Table of gap between filled and empty levels and maximum atomic spin moment for point defects in crystals that contain aluminium

Below you will find 11 point defects in crystals that contain aluminium, each with its gap between filled and empty levels and maximum atomic spin moment as calculated in VASP 6.6.1 with PBEsol.

| crystal | crystal structure | defect | gap between filled and empty levels (eV) | max. spin moment of an atom (μB) |
|---|---|---|---|---|
| AlBN2 | P-4m2 | Pb-doped, cell of 32 atoms | 0.140 | 0.137 |
| AlGaCu2O4 | P-3m1 | Zn-doped, −1.2% biaxial strain in the (0001) plane, cell of 32 atoms | 0.000 | 0.096 |
| AlP | I-4m2 | P vacancy, −2% biaxial strain in the (001) plane, cell of 31 atoms | 0.000 | 0.036 |
| AlFeBi2O6 | R3 | Fe-on-Al antisite, cell of 40 atoms | 0.000 | 3.947 |
| ScAl3N4 | Pm | 6.25% Si | 0.122 | 0.200 |
| Al2CdS4 | spinel | Al vacancy, cell of 27 atoms | 0.000 | 0.170 |
| Al5In2As4P3 | R3m | In vacancy (next to 1 As and 3 P), cell of 41 atoms | 0.000 | 0.240 |
| InAlN2 | R3m | Pb-doped, cell of 28 atoms | 0.000 | 0.145 |
| YAl2InN4 | P-42m | 6.25% C | 0.771 | 0.359 |
| AlGa3O6 | R3 | Ga vacancy (site 3 of 3), cell of 39 atoms | 0.000 | 0.379 |
| LaAlO3 | I4/mcm | Pb-doped, cell of 40 atoms | 0.113 | 0.309 |

Of the crystals in the table, the Fe-on-Al antisite in AlFeBi2O6 has the largest maximum atomic spin moment (3.947 μB) and the P vacancy in AlP the smallest maximum atomic spin moment (0.036 μB). Knowing the gap between filled and empty levels of a crystal here tells you little about its maximum atomic spin moment. If you separate out the 4 crystals that contain oxygen, their mean maximum atomic spin moment is 1.183 μB, compared with 0.184 μB for the rest.